## Computed density of states near the Fermi level and maximum atomic spin moment across crystals of space group Fm-3m

For 6 crystals of space group Fm-3m, the density of states near the Fermi level and maximum atomic spin moment were calculated with LDA using Quantum ESPRESSO, and the results are collected in the following table. Relaxed structures were taken from a prior step with r2SCAN.

| crystal | DOS within 0.2 eV of the Fermi level (states/eV per atom) | max. spin moment of an atom (μB) |
|---|---|---|
| Ni7Sb | 1.44 | 0.472 |
| La2CrNiO6 | 0.65 | 1.790 |
| Rb2CoF6 | 0.89 | 0.783 |
| Sr2HfFeO6 | 0.37 | 1.562 |
| CoWPb2O6 | 0.44 | 2.543 |
| Ba2CoWO6 | 0.48 | 2.531 |

On the whole, a larger maximum atomic spin moment goes with a lower density of states near the Fermi level in this table. Compared with Sr2HfFeO6, Ba2CoWO6 has the larger maximum atomic spin moment (2.531 μB against 1.562 μB). Even so, its density of states near the Fermi level is higher: 0.48 states/eV per atom against 0.37 states/eV per atom. CoWPb2O6 has the largest maximum atomic spin moment in the table, 2.543 μB, and Ni7Sb the smallest maximum atomic spin moment, 0.472 μB.